The table below lists the effective hole mass and band gap of 6 crystals of three elements, as calculated with PBE+rVV10L in VASP. The crystal structures had been relaxed with PBEsol before these calculations were made.

| crystal | hole mass (mₑ) | band gap (eV) |
|---|---|---|
| Zr3HfS8 (C2/c) | 0.326 | 0.86 |
| Sc4GaN5 (R-3m) | 0.627 | 0.32 |
| ZrSiC2 (R3m) | 0.780 | 0.98 |
| Li3SbO4 (I4/mmm) | 1.237 | 1.91 |
| ZrGeO4 (Pmma) | 2.198 | 2.41 |
| ScNbO4 (Pmn2_1) | 2.317 | 2.64 |

Of the crystals listed, ScNbO4 has the largest band gap (2.64 eV), while Sc4GaN5 has the smallest band gap (0.32 eV). The band gap and the effective hole mass are seen to rise together in most cases, so that crystals with a larger band gap tend to show a larger effective hole mass. An exception to this is found in Zr3HfS8 and Sc4GaN5. The band gap of Zr3HfS8 is larger (0.86 eV against 0.32 eV), yet its effective hole mass is smaller, at 0.326 mₑ compared with 0.627 mₑ. For the 3 crystals that contain oxygen, the band gap averages 2.32 eV. The remaining crystals average 0.72 eV.